# Distance to the site's neighbours and change in volume per atom for a set of point defects in crystals that contain niobium

The distance to the site's neighbours and change in volume per atom given here for 11 point defects in crystals that contain niobium are calculated values, obtained with PET-OMAD-S in UPET.

| crystal | crystal structure | defect | mean distance to neighbours (Å) | change in volume (%) |
|---|---|---|---|---|
| TaNbSi2 | Pmm2 | 12.5% Ga | 2.8442 | 0.0 |
| TaNbCN | P3m1 | O-doped, cell of 36 atoms | 2.2690 | 0.0 |
| TaNb3N4 | Pmm2 | 8.33% Sb | 2.3815 | 1.8 |
| Zr2NbMoC4 | C2/m | B-doped, cell of 32 atoms | 2.3041 | 0.6 |
| TiNbAlC | P-3m1 | 25% N | 2.1625 | −0.8 |
| KNbO3 | Amm2 | W-doped, cell of 30 atoms | 1.9404 | −2.1 |
| LiNbO3 | R3c | 25% Cd | 2.3395 | 5.2 |
| NbMo2 | P-3m1 | 16.7% Ta | 2.7557 | 0.0 |
| NbSb2 | C2/m | 8.33% W | 2.8916 | −0.5 |
| TiTaNb2C4 | P2/m | 25% Hf | 2.2414 | 1.3 |
| TaNbCr4 | F-43m | Ti-doped, cell of 24 atoms | 2.8632 | −0.4 |

No consistent connection is found here between change in volume per atom and distance to the site's neighbours. Among the crystals listed, LiNbO3 with 25% Cd has the largest change in volume per atom, at 5.2 %, and W-doped KNbO3 the smallest, at −2.1 %.